Crystals of space group R-3m: elastic constant C13, maximum zone-centre phonon frequency without LO shift and volume per atom

The table below gives the elastic constant C13, maximum zone-centre phonon frequency without LO shift and volume per atom of 11 crystals of space group R-3m, calculated with PET-OMat-S in UPET.

| crystal | C13 (GPa) | max. phonon at Γ, no LO shift (cm⁻¹) | volume per atom (Å³) |
|---|---|---|---|
| ZrVN2 | 159.3 | 561.27 | 10.5 |
| FeRuSi4 | 157.9 | 345.47 | 14.1 |
| ScBN2 | 112.9 | 736.33 | 8.4 |
| FeCo2Au4 | 108.7 | 215.15 | 15.4 |
| Co3Ni3Cu2 | 91.7 | 264.20 | 11.1 |
| Fe3Ni2 | 82.6 | 256.00 | 11.4 |
| Zn4CdAu2Pd | 66.6 | 160.98 | 16.2 |
| Ge2Pb3Se5 | 37.7 | 166.48 | 27.0 |
| Tl4C3 | 32.9 | 406.36 | 19.9 |
| Ac4MgHgGe2 | 29.9 | 181.62 | 31.6 |
| Fe2SbBr | 27.4 | 245.54 | 20.3 |

The volume per atom and the elastic constant C13 tend to move in opposite directions: crystals with a larger volume per atom mostly show a lower elastic constant C13. An exception can be seen in FeRuSi4, whose volume per atom (14.1 Å³) is larger than that of Co3Ni3Cu2 (11.1 Å³), while its elastic constant C13 (157.9 GPa) is higher than that of Co3Ni3Cu2 (91.7 GPa). Of the crystals in the table, Ac4MgHgGe2 has the largest volume per atom, at 31.6 Å³, and ScBN2 has the smallest volume per atom, at 8.4 Å³.